## Crystals of space group R3: calculated minimum direct gap and formation energy

We calculated the minimum direct gap and formation energy of 17 crystals of space group R3 with PBE+D3(BJ), using GPAW, and the results are collected in the table. Unlike the other columns, the mean atomic mass needs no calculation beyond the chemical formula.

| crystal | minimum direct gap (eV) | formation energy (eV/atom) | mean atomic mass (u) |
|---|---|---|---|
| LuScCl6 | 4.00 | −2.3223 | 54 |
| ScAlCl6 | 3.83 | −1.9604 | 36 |
| Li3SI | 3.50 | −1.4056 | 36 |
| Sc2Br3F3 | 3.16 | −2.8744 | 48 |
| YBiI6 | 2.88 | −1.2927 | 132 |
| TaNbH2O6 | 2.88 | −1.7408 | 37 |
| YSbI6 | 2.61 | −1.2344 | 122 |
| ScSbI6 | 2.15 | −1.1515 | 116 |
| TiPbCl6 | 2.01 | −1.5159 | 58 |
| SnSb2O6 | 1.99 | −1.2703 | 51 |
| InSbI6 | 1.66 | −0.7595 | 125 |
| ZrZnI6 | 1.46 | −1.0838 | 115 |
| TiPbBr6 | 1.43 | −1.2918 | 92 |
| SnP2S6 | 1.35 | −0.3945 | 41 |
| Sn3SeS5 | 1.31 | −0.5230 | 66 |
| ZrHfTiS6 | 0.90 | −1.5905 | 57 |
| TiPbI6 | 0.86 | −1.0087 | 127 |

The minimum direct gap and the formation energy tend to run against each other. Where the minimum direct gap is larger, the formation energy is mostly lower. The tendency does not always hold. For ScSbI6 the minimum direct gap is 2.15 eV, for ZrHfTiS6 it is 0.90 eV. The formation energy of ScSbI6 is −1.1515 eV/atom, which is higher than the −1.5905 eV/atom of ZrHfTiS6. Of all the crystals listed, LuScCl6 has the largest minimum direct gap (4.00 eV) and TiPbI6 the smallest (0.86 eV). If we separate out the 4 crystals that contain scandium, their mean minimum direct gap is 3.29 eV, against 1.91 eV for the rest.